### Calculated elastic constant C12, birefringence and effective hole mass of crystals of four elements

The table lists the elastic constant C12, birefringence and effective hole mass of 8 crystals of four elements. All values were calculated with PBEsol in VASP.

| crystal | C12 (GPa) | birefringence, extraordinary less ordinary index | hole mass (mₑ) |
|---|---|---|---|
| YV2InO8 (I-4) | 138 | -0.12 | 2.2 |
| ScGa2InO6 (R3) | 166 | -0.06 | 2.1 |
| Li2MoGeO6 (R-3) | 62 | 0.00 | 1.9 |
| LaY2AlO6 (R3) | 118 | -0.12 | 1.5 |
| MgScGaO4 (R3m) | 137 | -0.08 | 1.4 |
| Na3CaLaSe4 (P-43m) | 28 | 0.00 | 1.4 |
| La2TiPbO6 (R-3) | 109 | -0.09 | 0.8 |
| Ba2CdSe2F2 (P-4m2) | 26 | -0.23 | 0.8 |

- In most cases, a larger effective hole mass comes with a higher elastic constant C12.
- Li2MoGeO6 and MgScGaO4 go against this trend. Li2MoGeO6 has the larger effective hole mass of the two, 1.9 mₑ against 1.4 mₑ. Yet its elastic constant C12 is lower: 62 GPa against 137 GPa.
- ScGa2InO6 has the highest elastic constant C12 in the table, 166 GPa. Ba2CdSe2F2 has the lowest, 26 GPa.